Band gaps of crystals of space group Imm2

This table reports calculated band gaps for 12 crystals of space group Imm2. The calculations were made with PBE+D3(BJ) in GPAW 26.7.0. Before these calculations, I relaxed the crystal structures with PBEsol. Unlike the other columns, the mean atomic mass was not calculated but derived from the formula of each crystal.

<table>
<tr><th>crystal</th><th>band gap (eV)</th><th>mean atomic mass (u)</th></tr>
<tr><td>Ag5IBrCl3</td><td>0.7</td><td>85.3</td></tr>
<tr><td>AlIn2AsP2</td><td>1.1</td><td>65.6</td></tr>
<tr><td>Cd2Hg3Te4Se</td><td>0.0</td><td>141.6</td></tr>
<tr><td>Al2GaP3</td><td>1.6</td><td>36.1</td></tr>
<tr><td>GaIn2P3</td><td>0.9</td><td>65.4</td></tr>
<tr><td>ZnCd2SeS2</td><td>1.1</td><td>72.2</td></tr>
<tr><td>Mg2SiH2O5</td><td>4.5</td><td>15.9</td></tr>
<tr><td>Cu2GeSe3</td><td>0.0</td><td>72.8</td></tr>
<tr><td>Ga2InAs2P</td><td>0.4</td><td>72.5</td></tr>
<tr><td>GaIn4Sb3P2</td><td>0.0</td><td>95.6</td></tr>
<tr><td>AlGaInSb3</td><td>0.3</td><td>96.1</td></tr>
<tr><td>Al2InAsP2</td><td>1.2</td><td>50.9</td></tr>
</table>

Crystals with a higher mean atomic mass mostly have a smaller band gap. The tendency does not hold for AlGaInSb3 and Cu2GeSe3. The mean atomic mass is 96.1 u for AlGaInSb3 and 72.8 u for Cu2GeSe3, so it is higher for AlGaInSb3, whereas the band gap of AlGaInSb3 (0.3 eV) is larger than that of Cu2GeSe3 (0.0 eV).